Below are band gaps of 7 crystals of space group P6_222. None of the values is measured. They were computed in ABINIT 10.8.3 with PBE. Before these calculations, each structure was relaxed with PBEsol. Mean atomic mass is derived from the formula. It is not an output of the calculations.

| crystal | mean atomic mass (u) | band gap (eV) |
|---|---|---|
| GeO2 | 35 | 3.226 |
| TiO2 | 27 | 3.489 |
| SiO2 | 20 | 5.658 |
| CO2 | 15 | 6.278 |
| TaSi2 | 79 | 0.000 |
| WSi2 | 80 | 0.000 |
| TaGe2 | 109 | 0.000 |

The trend is negative. A higher mean atomic mass usually comes with a smaller band gap. The series CO2 6.278 eV, SiO2 5.658 eV, GeO2 3.226 eV changes one element, moving down its group. The band gap decreases every time.